Calculated minimum direct gaps for crystals of three elements

LDA calculations with VASP were performed for 10 crystals of three elements, and the resulting minimum direct gaps are given in the table. All calculations were carried out on structures previously relaxed with PBE+D3(BJ). The values of the mean atomic mass are derived from the composition alone and are not results of the calculations.

<table>
<tr><th>crystal</th><th>structure</th><th>minimum direct gap (eV)</th><th>mean atomic mass (u)</th></tr>
<tr><td>CaSnF4</td><td>P4/nmm</td><td>3.51</td><td>39.13</td></tr>
<tr><td>Ta2Mo2O11</td><td>R-3m</td><td>2.53</td><td>48.65</td></tr>
<tr><td>ZnSnO2</td><td>P4/nmm</td><td>1.47</td><td>54.02</td></tr>
<tr><td>ZrSeS</td><td>P3m1</td><td>1.11</td><td>67.42</td></tr>
<tr><td>Sn2SeS3</td><td>P-3m1</td><td>1.08</td><td>68.76</td></tr>
<tr><td>W2MoS6</td><td>Cm</td><td>1.26</td><td>72.89</td></tr>
<tr><td>In2SeS</td><td>P2_1/m</td><td>1.08</td><td>85.17</td></tr>
<tr><td>CaAsTe3</td><td>R-3</td><td>0.78</td><td>99.56</td></tr>
<tr><td>Re3Se4Cl</td><td>P-1</td><td>1.08</td><td>113.75</td></tr>
<tr><td>W2Te3Se</td><td>P-3m1</td><td>0.66</td><td>138.24</td></tr>
</table>

Crystals with a higher mean atomic mass tend to show a smaller minimum direct gap. This tendency is not followed by W2MoS6 and ZrSeS. Although the mean atomic mass of W2MoS6 is higher (72.89 u against 67.42 u), its minimum direct gap of 1.26 eV is larger than the 1.11 eV of ZrSeS.